This table holds effective electron mass, minimum optical phonon frequency and effective hole mass of 10 crystals of space group P31m, all worked out by calculation in the unnamed code with PBE.

```
crystal        electron mass (mₑ)  min. optical phonon at Γ (cm⁻¹)  hole mass (mₑ)
GaIn5P6                      0.05                             54.8            0.14
Cd6Te2SeS3                   0.07                             35.0            0.17
Zn3Cd3TeSe3S2                0.09                             43.0            0.25
Zn6Te2SeS3                   0.13                             54.1            0.27
Mg3Zn3TeSe3S2                0.14                             55.3            0.37
Al6As3P2N                    0.17                             95.8            0.32
ScAl2In3N6                   0.19                            129.7            0.55
Al5GaN6                      0.28                            201.8            0.64
GaB5P6                       0.31                            159.3            0.34
Zn3Pb3TeSe3S2                0.50                             27.1            0.69
```

The effective electron mass ranges from 0.05 mₑ for GaIn5P6 to 0.50 mₑ for Zn3Pb3TeSe3S2. On the whole, the effective hole mass is larger where the effective electron mass is larger. Not every pair follows the tendency. GaB5P6 has a larger effective electron mass than ScAl2In3N6 (0.31 mₑ and 0.19 mₑ), but its effective hole mass is smaller (0.34 mₑ and 0.55 mₑ).